Calculations with r2SCAN+rVV10 in VASP were performed for 9 point defects in crystals that contain oxygen, and the resulting maximum gap near the Fermi level and maximum atomic spin moment are collected in the table below. The geometries were taken from an earlier relaxation with r2SCAN.

```json
[
  {"crystal": "MnCO3", "crystal structure": "R-3c", "defect": "C vacancy, cell of 39 atoms", "max. gap near the Fermi level (eV)": 1.2, "max. spin moment of an atom (μB)": 4.57},
  {"crystal": "LaAlO3", "crystal structure": "R-3c", "defect": "25% Pb", "max. gap near the Fermi level (eV)": 2.0, "max. spin moment of an atom (μB)": 0.28},
  {"crystal": "Ta2O5", "crystal structure": "C2/c", "defect": "10% N", "max. gap near the Fermi level (eV)": 1.7, "max. spin moment of an atom (μB)": 0.54},
  {"crystal": "Li6PBrO5", "crystal structure": "F-43m", "defect": "P vacancy, cell of 51 atoms", "max. gap near the Fermi level (eV)": 3.9, "max. spin moment of an atom (μB)": 1.03},
  {"crystal": "GeSn3O8", "crystal structure": "Pmmm", "defect": "N-doped, cell of 24 atoms", "max. gap near the Fermi level (eV)": 1.6, "max. spin moment of an atom (μB)": 0.62},
  {"crystal": "Mg2ZrO4", "crystal structure": "I-42d", "defect": "12.5% N", "max. gap near the Fermi level (eV)": 1.8, "max. spin moment of an atom (μB)": 0.56},
  {"crystal": "Al2SiO5", "crystal structure": "P-1", "defect": "Mg-doped, cell of 32 atoms", "max. gap near the Fermi level (eV)": 6.4, "max. spin moment of an atom (μB)": 0.12},
  {"crystal": "Mg2Hf3O8", "crystal structure": "P6_3mc", "defect": "Hf vacancy, cell of 25 atoms", "max. gap near the Fermi level (eV)": 4.6, "max. spin moment of an atom (μB)": 0.00},
  {"crystal": "ZrO2", "crystal structure": "Pca2_1", "defect": "25% Cd", "max. gap near the Fermi level (eV)": 3.3, "max. spin moment of an atom (μB)": 0.50}
]
```

As a rule, the crystals with the larger maximum gap near the Fermi level are those with the smaller maximum atomic spin moment. The P vacancy in Li6PBrO5 and Ta2O5 with 10% N run against this tendency. Although the P vacancy in Li6PBrO5 has the larger maximum gap near the Fermi level (3.9 eV, compared with 1.7 eV for Ta2O5 with 10% N), its maximum atomic spin moment of 1.03 μB is larger than the 0.54 μB of Ta2O5 with 10% N. The C vacancy in MnCO3 is found to have the largest maximum atomic spin moment in the table (4.57 μB), while the Hf vacancy in Mg2Hf3O8 has the smallest (0.00 μB).